Density and volume per atom of crystals that contain oxygen

We calculated density and volume per atom for 12 crystals that contain oxygen. The method was LDA+U, and the program was GPAW. The mean atomic mass is not a result of the calculations. It follows from the formula.

\begin{tabular}{lrrrr}
\hline
crystal & structure & density (g/cm³) & volume per atom (Å³) & mean atomic mass (u) \\
\hline
ScFeO3 & P4mm & 4.265 & 11.59 & 29.76 \\
GaInCu2O4 & P-3m1 & 6.523 & 11.95 & 46.95 \\
LiCoO2 & P6\_3mc & 5.201 & 7.81 & 24.47 \\
LaScO3 & cubic perovskite & 6.083 & 12.66 & 46.37 \\
CoO & rock salt & 6.939 & 8.97 & 37.47 \\
AlGaCu2O4 & P-3m1 & 5.819 & 10.27 & 35.97 \\
FeH2O2 & P-3m1 & 3.888 & 7.68 & 17.97 \\
LaTiO3 & cubic perovskite & 6.679 & 11.67 & 46.95 \\
Ba2NiWO6 & Fm-3m & 8.097 & 12.58 & 61.32 \\
NiH2O2 & P-3m1 & 4.368 & 7.05 & 18.54 \\
LiVO3 & R-3 & 3.774 & 9.32 & 21.18 \\
LiCoO2 & R-3m & 5.248 & 7.74 & 24.47 \\
\hline
\end{tabular}

Crystals with a higher mean atomic mass mostly have a larger volume per atom as well. CoO and ScFeO3 go against the tendency. The mean atomic mass is higher for CoO, at 37.47 u against 29.76 u. Its volume per atom is still smaller, at 8.97 Å³ against 11.59 Å³. Of all entries, LaScO3 has the largest volume per atom (12.66 Å³). NiH2O2 has the smallest (7.05 Å³). The mean volume per atom is 8.17 Å³ among the 3 crystals that contain cobalt. It is 10.53 Å³ among the others.